This data set holds 11 crystals of space group Fm-3m with their band gap, density, mean nearest-neighbour distance and shear modulus, all calculated with PBEsol using VASP.

```
crystal    band gap (eV)  density (g/cm³)  mean nearest-neighbour distance (Å)  shear modulus (GPa)
NbAg3               0.00             10.3                               2.7932                   39
Ta3Fe               0.00             15.9                               2.7262                   76
Li3Ag               0.00              3.3                               2.7586                    8
Cs2MoCl6            0.00              3.6                               2.6467                    6
LiAg7               0.00              9.7                               2.8499                   37
NaTi2BiO6           1.51              6.1                               2.0869                   96
Cs2PdF6             2.26              4.5                               2.1999                    7
Ba2TiSiO6           2.34              6.4                               2.0477                  125
Cs2AlAgF6           3.36              5.3                               2.1493                   12
Ba2SrSO6            3.59              6.0                               2.0025                   64
K2SnF6              5.45              3.4                               2.2077                    7
```

Where the shear modulus was higher, the density was mostly higher too. An example that did not follow was NaTi2BiO6 against NbAg3. The shear modulus was 96 GPa for NaTi2BiO6 and 39 GPa for NbAg3, yet the density of NaTi2BiO6 (6.1 g/cm³) was lower than that of NbAg3 (10.3 g/cm³).

Averaged over the 3 crystals that contain oxygen, the shear modulus was 95 GPa. For the remaining crystals the mean was 24 GPa. At the two ends of the range of shear modulus stood Ba2TiSiO6 with 125 GPa and Cs2MoCl6 with 6 GPa.

These calculations did not show whether all of these crystals can be made, and some of them exist only on paper.